## A look at band gap and ionisation energy in sheets that contain bromine

Collected below are 7 sheets that contain bromine and their band gap and ionisation energy, each value the result of a rev-vdW-DF2 calculation in VASP.

| crystal | form | band gap (eV) | ionisation energy (eV) |
|---|---|---|---|
| CdBr2 | parallel, Br over a deeper Br | 2.90 | 7.4 |
| PbBr2 | single layer | 2.78 | 7.2 |
| ZrPbBr6 | single layer | 2.69 | 7.1 |
| AuBr | 4 layers | 1.42 | 5.5 |
| MoBr2O2 | single layer | 1.08 | 7.0 |
| CrCoS2Br2 | 2 layers | 0.00 | 5.8 |
| CoNiBr4 | single layer | 0.00 | 6.0 |

Where the band gap is larger, the ionisation energy is mostly higher too. The tendency has exceptions, among them AuBr and CoNiBr4. Although the band gap of AuBr is larger, at 1.42 eV against 0.00 eV, its ionisation energy is lower: 5.5 eV against 6.0 eV.